Tabulated densities of states near the Fermi level for crystals of three elements

For 8 crystals of three elements, the densities of states near the Fermi level were calculated with LDA in the unnamed plane-wave code, and the results are collected in the following table. The geometries had been obtained in advance by relaxation with r2SCAN. The mean atomic mass given in the table is not a result of the calculations but follows directly from the formula.

| crystal | structure | mean atomic mass (u) | DOS within 0.2 eV of the Fermi level (states/eV per atom) |
|---|---|---|---|
| Ta3NbSi4 | Pmmm | 93.51 | 0.42 |
| ZnCuO2 | R3m | 40.23 | 0.68 |
| TiVGe4 | F222 | 64.89 | 0.46 |
| Cu5AgSn2 | Pmm2 | 82.88 | 0.25 |
| Ta3VSi4 | Pmmm | 88.27 | 0.47 |
| ZrTa3Si4 | Pmmm | 93.30 | 0.39 |
| Nb2CN | P4/mmm | 52.96 | 0.44 |
| RbFeCl3 | P6_3/mmc | 49.53 | 1.16 |

At one end of the range lies RbFeCl3, with a density of states near the Fermi level of 1.16 states/eV per atom, and at the other end lies Cu5AgSn2, with a density of states near the Fermi level of 0.25 states/eV per atom. The density of states near the Fermi level tends to be lower where the mean atomic mass is higher. Comparison of Ta3NbSi4 with Cu5AgSn2 shows a departure from this pattern. The mean atomic mass of Ta3NbSi4 is higher (93.51 u compared with 82.88 u), whereas its density of states near the Fermi level is higher (0.42 states/eV per atom compared with 0.25 states/eV per atom).